Results for crystals that contain titanium, mean nearest-neighbour distance, density and formation energy

What follows is a table of mean nearest-neighbour distance, density and formation energy for 9 crystals that contain titanium, computed with r2SCAN in the unnamed plane-wave code.

| crystal | structure | mean nearest-neighbour distance (Å) | density (g/cm³) | formation energy (eV/atom) |
|---|---|---|---|---|
| TiTaSi2Ge2 | C2 | 2.5765 | 7.91 | -0.368 |
| Ti2Sn | P6_3/mmc | 2.7573 | 6.54 | -0.381 |
| Ti4Al3 | P6/mmm | 2.5741 | 4.00 | -0.409 |
| Ti3Co3SiGe2 | P-6 | 2.4044 | 6.89 | -0.612 |
| Ti5SnAs6 | C2/m | 2.5967 | 6.05 | -0.753 |
| Ti2NbAlC2 | P3m1 | 2.2478 | 5.12 | -0.862 |
| ZrTi4N5 | I4/m | 2.0948 | 5.82 | -1.903 |
| TiWO4 | Cmmm | 1.9703 | 7.58 | -2.622 |
| Ca2TiNbO6 | P4/mmm | 2.0942 | 4.33 | -3.198 |

By and large, the formation energy is higher for crystals whose mean nearest-neighbour distance is larger. Not every crystal follows the trend. For Ti5SnAs6 the mean nearest-neighbour distance is 2.5967 Å, larger than the 2.5741 Å of Ti4Al3, and still its formation energy (-0.753 eV/atom) is lower than that of Ti4Al3 (-0.409 eV/atom).